Calculations with r2SCAN+D3(BJ), performed in VASP 6.6.1, provide the band gap and ionisation energy of the 14 films with (100) faces gathered in the following table. The structures used here had previously been relaxed with PBE.

| crystal | crystal structure | film | band gap (eV) | ionisation energy (eV) |
|---|---|---|---|---|
| BaCdSbF(100) | P4/nmm | 9.3 Å | 1.08 | 3.33 |
| CuSbS2(100) | Pnma | 9.2 Å | 0.44 | 4.65 |
| In3SbP2(100) | I-4m2 | 8.8 Å | 0.90 | 4.93 |
| In2AsP(100) | Pmn2_1 | 8.6 Å | 1.31 | 5.31 |
| AgInTe2(100) | P-42_1m | 11.0 Å | 0.58 | 5.32 |
| Al2GaAs2N(100) | Imm2 | 5.7 Å | 0.91 | 5.42 |
| CdHg4Se5(100) | I-4m2 | 6.6 Å | 0.93 | 5.57 |
| Al3AsP2(100) | I-4m2 | 9.9 Å | 1.21 | 5.80 |
| In2SeS2(100) | C2 | 9.9 Å | 1.26 | 6.20 |
| ZnCd2S3(100) | I-4m2 | 8.1 Å | 2.18 | 6.23 |
| MgH2(100) | rutile | 13.5 Å | 3.95 | 6.42 |
| CdSO4(100) | Pmn2_1 | 13.2 Å | 3.39 | 8.01 |
| SnSiO4(100) | I-4 | 5.3 Å | 3.02 | 8.09 |
| SiO2(100) | rutile | 6.4 Å | 5.28 | 9.16 |

A larger band gap generally goes along with a higher ionisation energy in this set. Not every pair follows this pattern. Although BaCdSbF(100) has a larger band gap than AgInTe2(100), 1.08 eV versus 0.58 eV, its ionisation energy of 3.33 eV is lower than that of AgInTe2(100), which is 5.32 eV. At one end of the range stands SiO2(100), with a band gap of 5.28 eV, and at the other CuSbS2(100), with 0.44 eV. The mean band gap is 3.90 eV among the 3 crystals that contain oxygen and 1.34 eV among the remaining ones.